For 16 crystals of three elements I calculated density and mean nearest-neighbour distance with PET-MAD-S 1.6. The runs were done in UPET 0.3.1, and the results are in the table. Mean atomic mass comes from the formula alone, not from the calculations.

```
crystal            density (g/cm³)  mean atomic mass (u)  mean nearest-neighbour distance (Å)
K2Na3Cl5 (I4/mmm)             2.07                 32.44                               2.8114
KNa3F4 (Pm-3m)                2.66                 23.01                               2.4312
AlAgS2 (Pm)                   4.21                 49.74                               2.3892
LaNbS4 (C2/c)                 4.22                 60.01                               2.4482
ZrTi3Si4 (Cc)                 4.62                 43.40                               2.4880
NaSn2As2 (C2/m)               5.32                 82.05                               2.7629
Ga3BSb4 (P3m1)                5.64                 88.38                               2.5115
ReMoO6 (P4/mmm)               5.87                 47.27                               1.8686
Al4CuPt (Cmmm)                6.10                 61.09                               2.5171
GeSn2C (P3m1)                 6.13                 80.52                               2.3130
Zr4SiGe7 (Cm)                 6.87                 75.12                               2.6675
TaSbO5 (P2/m)                 7.41                 54.67                               1.9418
CuPdSn2 (R3)                  8.66                101.85                               2.6359
ScRh3B (Pm-3m)                8.81                 72.90                               2.2174
YZrHf2 (Pmm2)                 9.06                134.28                               3.2111
TaMoAs2 (P2_1/m)             10.37                106.69                               2.5490
```

Crystals with a higher density tend to have a higher mean atomic mass as well, though not without exceptions. TaSbO5 goes against this: its density is higher than that of NaSn2As2 (7.41 g/cm³ against 5.32 g/cm³), yet its mean atomic mass is lower (54.67 u against 82.05 u). Although the atoms of NaSn2As2 are heavier than those of TaSbO5, they occupy more space (25.62 Å³ per atom against 12.25 Å³). Since density is mean atomic mass divided by volume per atom, the larger volume gives NaSn2As2 the lower density. The highest density in the table belongs to TaMoAs2 (10.37 g/cm³), the lowest to K2Na3Cl5 (2.07 g/cm³).